Calculations with PBE in GPAW 26.7.0 supplied the density, volume per atom and net spin moment per atom shown below for 11 crystals of four elements.

```
crystal,structure,density (g/cm³),volume per atom (Å³),net moment per atom (μB)
ZnCrTlFe,P4mm,9.8,15.97,1.354
Mn3FeRu2As3,Amm2,8.4,14.27,1.362
MgMn6Ga3As3,P-6m2,6.9,14.56,0.974
LaCeTeO2,I4mm,6.6,21.95,0.200
ScMn2BiO6,R3,6.4,11.92,0.800
Ba2MnCrO6,P-3m1,5.7,13.87,0.375
Ti2ZnNiO6,R3,5.0,10.43,0.200
YTiAl2O6,I-42m,4.8,9.85,0.100
Cs2TiAgF6,Fm-3m,4.8,18.60,0.099
CsCrP2Se7,C2,3.8,31.71,0.273
KMoAsCl2,P-6m2,3.4,27.48,0.245
```

At one end of the range stands Mn3FeRu2As3, with a net spin moment per atom of 1.362 μB. At the other stands Cs2TiAgF6, with 0.099 μB. As a rule, though not without exceptions, the crystals whose density is higher also have the larger net spin moment per atom.

The tendency does not hold for LaCeTeO2 and CsCrP2Se7. With a density of 6.6 g/cm³, LaCeTeO2 exceeds CsCrP2Se7 (3.8 g/cm³), while its net spin moment per atom of 0.200 μB is smaller than the 0.273 μB of CsCrP2Se7. Splitting the table gives a mean net spin moment per atom of 0.133 μB for the 3 crystals that contain titanium and of 0.698 μB for all others.